Films with (010) faces and their minimum direct gap and ionisation energy

We report the minimum direct gap and ionisation energy of 7 films with (010) faces. The values were obtained from PBE+D4 calculations in VASP. The geometries come from an earlier relaxation with PBEsol.

| crystal | crystal structure | film | minimum direct gap (eV) | ionisation energy (eV) |
|---|---|---|---|---|
| Au2O3(010) | Fdd2 | 12.8 Å | 0.29 | 6.496 |
| Bi2O3(010) | P2_1/c | 4.0 Å | 3.13 | 5.262 |
| Na2LiN3O6(010) | Imm2 | 15.4 Å | 2.31 | 5.026 |
| Hg2TeSe(010) | Pmc2_1 | 7.7 Å | 0.44 | 4.875 |
| BiSb3Te5Se(010) | Cm | 4.3 Å | 1.25 | 4.775 |
| In3Sb2As(010) | Imm2 | 13.5 Å | 0.36 | 4.553 |
| SrCaSi(010) | Pnma | 9.8 Å | 0.36 | 2.865 |

No consistent trend connects the minimum direct gap with the ionisation energy in this table. For the 3 crystals that contain oxygen, the mean minimum direct gap is 1.91 eV. The remaining crystals average 0.60 eV.